**Crystals of space group P-42m that contain nitrogen: formation energy, band gap and lattice parameter a**

I calculated the formation energy, band gap and lattice parameter a of 14 crystals of space group P-42m that contain nitrogen with PBE, using VASP, and the table lists the results. The column of mean atomic mass needs no calculation, since the formula fixes it.

```
crystal     mean atomic mass (u)  formation energy (eV/atom)  band gap (eV)   a (Å)
Al6GaBN8                    22.2                      -1.147           3.27  4.3330
ScAl5Ga2N8                  27.0                      -1.152           3.18  4.4894
ScAlGa2N4                   33.4                      -0.916           2.40  4.6250
Al5Ga2InN8                  31.3                      -0.946           2.37  4.5207
ScAl2InN4                   33.7                      -1.000           2.23  4.6286
Al2GaInN4                   36.8                      -0.732           1.77  4.5985
GaInB2N4                    32.8                      -0.161           1.76  4.1004
Sc2GaInN4                   41.3                      -0.849           1.52  4.8714
ScGa6InN8                   43.1                      -0.485           1.47  4.6596
AlGa6InN8                   42.0                      -0.485           1.39  4.5949
YAlGa2N4                    38.9                      -0.796           1.37  4.7340
YGa6InN8                    45.9                      -0.430           1.14  4.7068
AlGaIn2N4                   47.8                      -0.357           0.68  4.7352
AlIn7N8                     58.9                      -0.066           0.00  4.9658
```

- Of the crystals listed, AlIn7N8 has the largest lattice parameter a, 4.9658 Å, and GaInB2N4 the smallest, 4.1004 Å.
- On the whole, the mean atomic mass is higher where the lattice parameter a is larger.
- The mean atomic mass of ScAl2InN4 is lower than that of AlGa6InN8 (33.7 u against 42.0 u), even though ScAl2InN4 has the larger lattice parameter a (4.6286 Å against 4.5949 Å).